Listed below are 15 hydrogen interstitials with their defect formation energy and maximum shift of a host atom, all calculated with PET-OMat-S using UPET.

\begin{tabular}{lrrrr}
\hline
crystal & crystal structure & defect & defect formation energy (eV) & max. shift of a host atom (Å) \\
\hline
Si2GeC & P3m1 & H interstitial, cell of 37 atoms & 0.8 & 0.953 \\
AlGa3P2N2 & Cm & H interstitial, cell of 33 atoms & 0.1 & 0.803 \\
CaI2 & Pnnm & H interstitial, cell of 25 atoms & 2.1 & 0.693 \\
Al2GaIn3N6 & P3m1 & H interstitial, cell of 37 atoms & 1.1 & 0.557 \\
BeGeAs2 & P3m1 & H interstitial, cell of 37 atoms & 0.6 & 0.483 \\
In4Te5S & Cm & H interstitial, cell of 31 atoms & -0.1 & 0.362 \\
Cs2MnTe2 & Ibam & H interstitial, cell of 31 atoms & 0.7 & 0.343 \\
InCuSe2 & P3m1 & H interstitial, cell of 37 atoms & 0.7 & 0.312 \\
ZnGeN2 & P3m1 & H interstitial, cell of 37 atoms & 0.3 & 0.242 \\
Si5SnC6 & P3m1 & H interstitial, cell of 49 atoms & 1.1 & 0.172 \\
La2Sb & I4/mmm & H interstitial, cell of 31 atoms & -0.6 & 0.145 \\
MgAl2Cu & Cmcm & H interstitial, cell of 33 atoms & 0.4 & 0.117 \\
MoC & WC type & H interstitial, cell of 37 atoms & 1.0 & 0.053 \\
Ag & fcc & H interstitial, cell of 28 atoms & 0.6 & 0.039 \\
TiO2 & Pnma & H interstitial, cell of 25 atoms & 2.3 & 0.034 \\
\hline
\end{tabular}

In this set, the maximum shift of a host atom does not follow the defect formation energy in any clear way. The largest maximum shift of a host atom in the table belongs to the H interstitial in Si2GeC, at 0.953 Å, and the smallest to the H interstitial in TiO2, at 0.034 Å. The mean maximum shift of a host atom is 0.559 Å for the 3 crystals that contain germanium and 0.302 Å for the others. Every defect carries no charge. The reference for exchanged atoms is the pure elements.